The table below lists the maximum atomic spin moments I have calculated so far for 16 crystals that contain vanadium, using r2SCAN in the unnamed code. All structures were relaxed beforehand with PBE, and I kept them fixed for the calculations reported here. Unlike the other columns, the mean atomic mass needs no calculation beyond the formula.

```
crystal                  mean atomic mass (u)  max. spin moment of an atom (μB)
V2CoNiSiGe (I2_12_12_1)                    53                               0.6
ErVO4 (I4_1/amd)                           47                               2.9
V2CoNiGe2 (P-4m2)                          61                               0.7
GdV2BiO8 (I-4m2)                           50                               6.9
BaVS3 (P6_3/mmc)                           57                               1.1
TaVO4 (P-4m2)                              49                               1.6
TiVO4 (C2/c)                               27                               1.0
TiV3O8 (Pmmm)                              27                               0.9
TiV3O8 (Cm)                                27                               0.9
GdErV2O8 (I-4m2)                           46                               6.9
V4Co2Ni2SiGe3 (Fmm2)                       57                               0.9
LaPrV2O6 (P4/mmm)                          48                               2.3
TiVO4 (I4_1md)                             27                               0.8
V2CoNiSi2 (P-4m2)                          46                               0.6
VCr3C4 (Pmmm)                              32                               1.9
VMn2AlO6 (R3)                              28                               3.8
```

As far as these results go, there is no clear link between mean atomic mass and maximum atomic spin moment. The mean maximum atomic spin moment differs between the two groups, at 0.7 μB for the 4 crystals that contain cobalt and 2.6 μB for all others.